The table lists the lattice parameter a and band gap of 8 crystals of space group P-6m2. All values were calculated with r2SCAN+rVV10+SOC in the unnamed plane-wave code.

```
crystal,a (Å),band gap (eV)
NbWMo2S8,3.21,0.00
Cu2AgSn,4.08,0.00
AgAu2Sn,4.22,0.00
ZnSnSe2,3.97,0.42
WSeS,3.23,0.75
ZnSnTe2,4.27,0.91
ZnPbS2,3.86,0.76
AgPd2Sn,3.98,0.00
```

3 crystals in the table contain silver. Their mean band gap is 0.00 eV. The other crystals have a mean band gap of 0.57 eV. The band gap and the lattice parameter a show no clear relation in this table.